**Crystals of space group P4/mmm, minimum direct gap and effective electron mass**

The numbers in this table are calculated, not measured: minimum direct gap and effective electron mass for 9 crystals of space group P4/mmm, from mBJ runs in VASP 6.6.1. The crystal structures were relaxed beforehand with PBE.

```
crystal     minimum direct gap (eV)  electron mass (mₑ)
Mg2ZnCdO4                      4.15                 0.3
Ba3HfSn2O9                     3.06                 0.3
Na2CaIN                        1.35                 0.3
YSc2GaN4                       1.26                 0.4
LiSn2BiO6                      3.70                 0.4
LiAgCl2                        4.89                 0.4
LiMg6InO8                      4.29                 0.5
Sr2ScNbO6                      1.81                 0.6
LiZr2PO6                       1.23                 0.6
```

Minimum direct gap and effective electron mass look unrelated in this set, at least as far as we can tell from the table.